### A look at band gap, electron affinity and ionisation energy across films with (10-10) faces

This table lists band gap, electron affinity and ionisation energy for 8 films with (10-10) faces, all calculated with PBE+D3(BJ) in SIESTA 5.4.2. The geometries come from an earlier relaxation with PBEsol.

```
crystal            crystal structure    film  band gap (eV)  electron affinity (eV)  ionisation energy (eV)
GaInO3(10-10)               P6_3/mmc  11.5 Å            1.0                    4.82                     5.9
CdSe(10-10)                 wurtzite  11.2 Å            1.4                    4.34                     5.7
AlP(10-10)                  wurtzite  10.0 Å            1.8                    3.76                     5.6
CdO(10-10)                  wurtzite  12.6 Å            0.3                    5.21                     5.6
ZnTe(10-10)                 wurtzite  14.8 Å            1.9                    3.16                     5.1
AlInCu2O4(10-10)               P-3m1   8.0 Å            0.5                    4.34                     4.9
In6SbAs2P3(10-10)               P31m  12.8 Å            1.0                    3.80                     4.8
GaSb(10-10)                 wurtzite  11.2 Å            0.5                    3.83                     4.3
```

Crystals with a larger electron affinity mostly have a smaller band gap. It doesn't hold for GaInO3(10-10) compared with GaSb(10-10). Its electron affinity is larger (4.82 eV against 3.83 eV), yet its band gap, at 1.0 eV, is larger than that of GaSb(10-10), at 0.5 eV. If you split off the 3 crystals that contain oxygen, their average band gap is 0.6 eV, compared with 1.3 eV for the others. The range of band gap runs from 0.3 eV for CdO(10-10) up to 1.9 eV for ZnTe(10-10). With electron affinity at 3.76 eV and 3.83 eV, AlP(10-10) and GaSb(10-10) are practically twins there, but not in band gap, where they have 1.8 eV and 0.5 eV.